Mean nearest-neighbour distance and net spin moment per atom of films with (10-11) faces that contain oxygen

Calculations with PBEsol in the unnamed plane-wave code gave mean nearest-neighbour distance and net spin moment per atom for 7 films with (10-11) faces that contain oxygen. The results are listed below.

```
crystal            crystal structure                     film  mean nearest-neighbour distance (Å)  net moment per atom (μB)
Gd2SeO2(10-11)                 P-3m1                   12.0 Å                                2.337                      2.80
CoAs2O6(10-11)                 P-31m                    9.1 Å                                1.824                      0.33
Ti9N2O7(10-11)                     –    7 Å, N at the surface                                1.940                      0.04
Mn2ZnO6(10-11)                 P-31m                   11.9 Å                                1.793                      0.44
Zr13Ti2O10(10-11)                  –  12 Å, Ti at the surface                                2.161                      0.06
Fe2O3(10-11)                    R-3c                    7.8 Å                                1.822                      0.79
TiFeO3(10-11)                    R-3                    8.3 Å                                1.858                      0.80
```

Gd2SeO2(10-11) has the largest net spin moment per atom in the table, 2.80 μB. The smallest net spin moment per atom belongs to Ti9N2O7(10-11), with 0.04 μB. Here the mean nearest-neighbour distance says little about the net spin moment per atom. No clear trend is seen.